**Formation energy and maximum atomic spin moment calculated for crystals of space group C2/m that contain oxygen**

Calculations with PBE+U, run in VASP, gave the formation energy and maximum atomic spin moment of 8 crystals of space group C2/m that contain oxygen, which are listed in the table.

| crystal | formation energy (eV/atom) | max. spin moment of an atom (μB) |
|---|---|---|
| MnZn2Fe3O8 | −1.799 | 4.29 |
| Ti4Cr2O11 | −2.967 | 3.09 |
| NaVOF3 | −2.923 | 1.09 |
| Lu2Y3V2O12 | −3.557 | 0.56 |
| Na4Li3Mn5O12 | −2.033 | 3.90 |
| RbCoS2O8 | −1.849 | 3.13 |
| RbNa7Fe2O6 | −1.544 | 3.68 |
| Rb2Mn2O3F2 | −2.218 | 3.98 |

The largest maximum atomic spin moment in the table was found for MnZn2Fe3O8 (4.29 μB), the smallest maximum atomic spin moment for Lu2Y3V2O12 (0.56 μB). Across the table, the formation energy was generally higher for crystals whose maximum atomic spin moment was larger.

Against this tendency, Rb2Mn2O3F2 had a larger maximum atomic spin moment than RbCoS2O8 (3.98 μB against 3.13 μB) but a formation energy that was lower (−2.218 eV/atom against −1.849 eV/atom). Ti4Cr2O11 and RbCoS2O8 had nearly the same maximum atomic spin moment (3.09 μB and 3.13 μB) but a clearly different formation energy: −2.967 eV/atom against −1.849 eV/atom.